Computed values for crystals that contain scandium: band gaps

Table of band gaps for 14 crystals that contain scandium. The calculations were done in CP2K 2026.2 with LDA. Keep in mind where the structures come from. They were relaxed earlier with PBEsol. The mean atomic mass is listed for reference. It was not computed. It is fixed by the formula.

```
crystal       structure  band gap (eV)  mean atomic mass (u)
ScAlO3             Pnma           4.56                 23.99
LaY3Sc4O12           Pm           4.29                 38.87
La3YSc4O12           Pm           4.13                 43.87
Sc2O3              R-3c           4.10                 27.58
ScAlGa2N4            Pm           2.65                 33.43
ScAl2Ga3N6         P3m1           2.60                 32.68
YSc2Ga2N5         I-4m2           1.82                 38.83
YSc3Ga3In2N9       P31m           1.76                 43.81
Sc3AlIn2N6         P31m           1.66                 39.63
ScInN2              R3m           1.32                 46.95
ScGaIn2N4          R-3m           0.98                 50.04
ScAlGaN3           I4mm           0.68                 30.61
YSc2N3           I4/mmm           0.00                 36.81
Sc2Al2GeC2          R3m           0.00                 34.36
```

Now compare band gap and mean atomic mass. In this table there is no clear relation between them.